### Results for crystals of space group Amm2: formation energy, density and mean nearest-neighbour distance

The table lists formation energy, density and mean nearest-neighbour distance for 12 crystals of space group Amm2, calculated with MACE-MPA-0 in MACE.

```
crystal        formation energy (eV/atom)  density (g/cm³)  mean nearest-neighbour distance (Å)
Sr5CaGeSnO2                       -1.5328            4.492                                 2.68
FeCo                              -0.0045            8.214                                 2.45
HfCoSi4                           -0.2447            6.867                                 2.43
FeWSi2                            -0.0659            9.444                                 2.40
Cu4Hg2GeSnS8                      -0.2925            5.394                                 2.36
FeCoP                             -0.5101            7.458                                 2.21
Ba3ZrTiSnO9                       -2.9729            6.259                                 2.21
ScNb2AlPb4O12                     -2.3288            7.808                                 2.05
Ca2NbBiO6                         -2.5423            3.574                                 2.02
KInCu2O4                          -0.9603            5.349                                 2.00
Zr3GeO8                           -2.9635            5.708                                 1.98
MgHfTiO5                          -3.3120            5.427                                 1.97
```

In most pairs, the crystal with the higher formation energy also has the larger mean nearest-neighbour distance. The tendency does not hold for KInCu2O4 and Ba3ZrTiSnO9. The formation energy of KInCu2O4 is higher, at -0.9603 eV/atom against -2.9729 eV/atom, but its mean nearest-neighbour distance is smaller: 2.00 Å against 2.21 Å.

Likewise, FeWSi2 has a higher formation energy than Sr5CaGeSnO2 (-0.0659 eV/atom and -1.5328 eV/atom), but the mean nearest-neighbour distance of FeWSi2 is smaller, at 2.40 Å for FeWSi2 against 2.68 Å for Sr5CaGeSnO2. Sr5CaGeSnO2 tops the table in mean nearest-neighbour distance with 2.68 Å, while MgHfTiO5 comes last with 1.97 Å.